Table of formation energy and lattice parameter a for crystals of space group Imm2 that contain phosphorus

Here we list formation energy and lattice parameter a for 6 crystals of space group Imm2 that contain phosphorus. The calculations used PBE+D3 and were run in CP2K 2026.2. The column for mean atomic mass is taken from the formula. No calculation was needed for it.

```
crystal,formation energy (eV/atom),a (Å),mean atomic mass (u)
In3As2P,-0.2516,4.3021,87.5
In3AsP2,-0.2294,4.2464,80.2
Al2Ga3Sb3P2,-0.2736,4.1837,69.0
Ga3AsP2,-0.4075,3.9280,57.7
In2B3P5,-0.0882,3.4902,41.7
Al3AsP2,-0.5819,3.9240,36.3
```

The largest lattice parameter a belongs to In3As2P (4.3021 Å). The smallest lattice parameter a belongs to In2B3P5 (3.4902 Å). As a rule of thumb, a higher mean atomic mass comes with a larger lattice parameter a in this table. Some crystals do not follow it.

Compare In2B3P5 and Al3AsP2. In2B3P5 has the higher mean atomic mass, 41.7 u against 36.3 u. But its lattice parameter a is smaller, 3.4902 Å against 3.9240 Å. Replacing one element by the next one down its group raises the lattice parameter a each time: Al3AsP2 3.9240 Å, Ga3AsP2 3.9280 Å, In3AsP2 4.2464 Å.